## Data on density and estimated Vickers hardness for crystals of three elements

The table lists density and estimated Vickers hardness for 9 crystals of three elements, calculated with PET-MAD-S 1.6 in UPET 0.3.1. The mean atomic mass is not a calculated result. It follows from the chemical formula.

| crystal | structure | density (g/cm³) | estimated Vickers hardness (GPa) | mean atomic mass (u) |
|---|---|---|---|---|
| GaInSb2 | P-4m2 | 5.6 | 3.62 | 107.0 |
| In5AsP4 | R3m | 4.9 | 4.27 | 77.3 |
| GaB5P6 | P31m | 3.3 | 18.96 | 25.8 |
| Al3In2Sb5 | Imm2 | 4.8 | 3.64 | 91.9 |
| GaIn4Sb5 | Imm2 | 5.6 | 3.39 | 113.8 |
| Ga5SbAs4 | Cm | 5.3 | 5.81 | 77.0 |
| GaAlP2 | Pmn2_1 | 3.2 | 7.36 | 39.7 |
| In5Sb4As | I-4m2 | 5.6 | 3.35 | 113.6 |
| AlGa4Sb5 | Imm2 | 5.2 | 4.18 | 91.5 |

The table shows a tendency for the estimated Vickers hardness to be lower in crystals whose mean atomic mass is higher. An exception is GaIn4Sb5: its mean atomic mass is higher than that of In5Sb4As (113.8 u against 113.6 u), but its estimated Vickers hardness is higher (3.39 GPa against 3.35 GPa). Of all entries, GaB5P6 has the highest estimated Vickers hardness, 18.96 GPa, and In5Sb4As the lowest estimated Vickers hardness, 3.35 GPa. For the 3 entries that contain phosphorus, the mean estimated Vickers hardness is 10.20 GPa, compared with 4.00 GPa for all other entries.